Calculated net spin moments per atom of crystals that contain vanadium

For 9 crystals that contain vanadium, the net spin moments per atom were computed at the HSE06 level with VASP. The results are collected in the table. The geometries used here had been relaxed with PBEsol. The column of mean atomic masses is taken from the formulas and does not stem from the calculations. Calculations of this kind do not show whether all of these crystals can be made. Some of them exist only on paper.

<table>
<tr><th>crystal</th><th>structure</th><th>mean atomic mass (u)</th><th>net moment per atom (μB)</th></tr>
<tr><td>VF2</td><td>rutile</td><td>30</td><td>1.000</td></tr>
<tr><td>NbVO4</td><td>P2_1</td><td>35</td><td>0.333</td></tr>
<tr><td>V2MoO6</td><td>P4_2/mnm</td><td>33</td><td>0.222</td></tr>
<tr><td>TiVO4</td><td>I4_1md</td><td>27</td><td>0.167</td></tr>
<tr><td>TiVO4</td><td>Pmc2_1</td><td>27</td><td>0.167</td></tr>
<tr><td>Sr3VMnO8</td><td>R3m</td><td>38</td><td>0.154</td></tr>
<tr><td>HfTi2VO8</td><td>P-1</td><td>38</td><td>0.083</td></tr>
<tr><td>VSe</td><td>Cmcm</td><td>65</td><td>0.000</td></tr>
<tr><td>TaVSe2O2</td><td>Cmmm</td><td>70</td><td>0.000</td></tr>
</table>

The net spin moment per atom is mostly smaller where the mean atomic mass is higher. An exception is formed by NbVO4 and TiVO4 (I4_1md): the mean atomic mass of NbVO4 (35 u) is higher than that of TiVO4 (I4_1md) (27 u), yet its net spin moment per atom (0.333 μB) is larger than that of TiVO4 (I4_1md) (0.167 μB).